## Surface energy and band gap for a set of films with (11-20) faces

We computed the surface energy and band gap of 8 films with (11-20) faces with r2SCAN in GPAW. The values are listed below.

```
crystal         crystal structure   film  surface energy (J/m²)  band gap (eV)
NiRu(11-20)                  R-3m  9.1 Å                    2.7            0.0
MgZr(11-20)                  R-3m  9.1 Å                    1.4            0.0
AlP(11-20)               wurtzite  7.7 Å                    0.9            2.3
Cd2SeS(11-20)                R-3m  5.9 Å                    0.8            0.0
GaAlAs2(11-20)                R3m  8.1 Å                    0.8            1.4
CdHgS2(11-20)                 R3m  8.3 Å                    0.3            1.5
CsLiS(11-20)             P6_3/mmc  8.5 Å                    0.3            2.6
KClO3(11-20)                  R3m  8.6 Å                    0.2            5.8
```

- Of all entries, NiRu(11-20) shows the highest surface energy, at 2.7 J/m², while KClO3(11-20) shows the lowest surface energy, at 0.2 J/m².
- In most cases, a higher surface energy goes together with a smaller band gap.
- The trend does not hold for AlP(11-20) and Cd2SeS(11-20). Although AlP(11-20) has the higher surface energy of the two (0.9 J/m² against 0.8 J/m²), its band gap is larger than that of Cd2SeS(11-20) (2.3 eV against 0.0 eV).
- For the 3 crystals that contain sulfur, the mean surface energy comes to 0.5 J/m². The other crystals give a mean of 1.2 J/m².